Calculations with PBEsol in SIESTA supplied the lattice parameter a and lattice parameter b of the 11 crystals of space group P1 that contain sulfur shown in the table.

```
crystal      a (Å)   b (Å)
Li2SnS2O      5.88  6.4345
Ga2HgS4       6.55  6.5684
ZrZnCu2Se3S   5.54  5.6424
Mg2Zn2SeS3    6.89  7.9287
In2CdSeS3     5.63  5.6791
In2CdSe3S     5.74  5.7788
CdPb3Te2SeS   7.55  7.5481
GeSn3Se3S5    7.27  7.3268
ZnCu2SnSe3S   5.63  5.6432
MgCd2HgS4     7.83  8.1478
ZnCu2SiSe3S   5.49  5.5051
```

The lattice parameter b ranges from 5.5051 Å for ZnCu2SiSe3S to 8.1478 Å for MgCd2HgS4. On the whole, the lattice parameter a increases with the lattice parameter b, though the trend admits exceptions. One departure from the trend concerns Mg2Zn2SeS3 and CdPb3Te2SeS. The lattice parameter b is 7.9287 Å for Mg2Zn2SeS3 and 7.5481 Å for CdPb3Te2SeS, while the lattice parameter a is 6.89 Å and 7.55 Å respectively, so the lattice parameter a of Mg2Zn2SeS3 is smaller.